## Films that contain oxygen: electron affinity, ionisation energy and minimum direct gap

The values of electron affinity, ionisation energy and minimum direct gap in the table come from HSE06 calculations in VASP on 17 films that contain oxygen. The crystal structures stem from an earlier r2SCAN relaxation.

```
crystal         crystal structure    film  electron affinity (eV)  ionisation energy (eV)  minimum direct gap (eV)
ScInO3(11-20)                P3m1   8.4 Å                     3.3                   6.803                    3.632
ThSeO(100)                 P4/nmm   4.0 Å                     2.8                   6.633                    3.979
MgCd3O4(010)                 Amm2  12.9 Å                     4.6                   6.298                    1.685
MgZnO2(11-20)                 R3m   6.5 Å                     3.0                   6.668                    3.740
CaSb2O6(11-20)              P-31m  10.6 Å                     4.8                   8.361                    3.577
CdO(001)                rock salt   7.1 Å                     4.6                   5.654                    2.429
LiTaO3(11-20)                 R3c   5.2 Å                     1.9                   7.375                    5.441
Sr2ZrTiO6(100)               I4/m   8.4 Å                     2.5                   7.008                    4.490
LaCuO2(11-20)                R-3m   7.7 Å                     1.3                   4.744                    3.494
V2O5(010)                    Pmmn  11.7 Å                     5.0                   7.604                    3.015
HfTiO4(010)              P2_12_12   7.6 Å                     3.3                   7.509                    4.160
TaVO5(010)                 P2_1/m   9.3 Å                     4.8                   7.393                    2.642
KBrO3(11-20)                  R3m   8.9 Å                     1.8                   7.577                    5.859
Ag2O3(110)                   Fdd2  16.2 Å                     6.1                   7.027                    0.951
Ag2PdO2(010)                 Immm   4.5 Å                     5.1                   5.555                    0.434
SnO2(0001)                 P3_221   6.3 Å                     6.0                   8.911                    2.973
KTcO4(001)                 I4_1/a   9.4 Å                     3.9                   8.756                    4.836
```

The table places Ag2O3(110) at the top in electron affinity, with 6.1 eV, and LaCuO2(11-20) at the bottom, with 1.3 eV. Where the minimum direct gap is larger, the electron affinity is usually smaller. One exception involves KTcO4(001) and LaCuO2(11-20). The minimum direct gap of KTcO4(001) is larger (4.836 eV against 3.494 eV), but its electron affinity is larger (3.9 eV against 1.3 eV).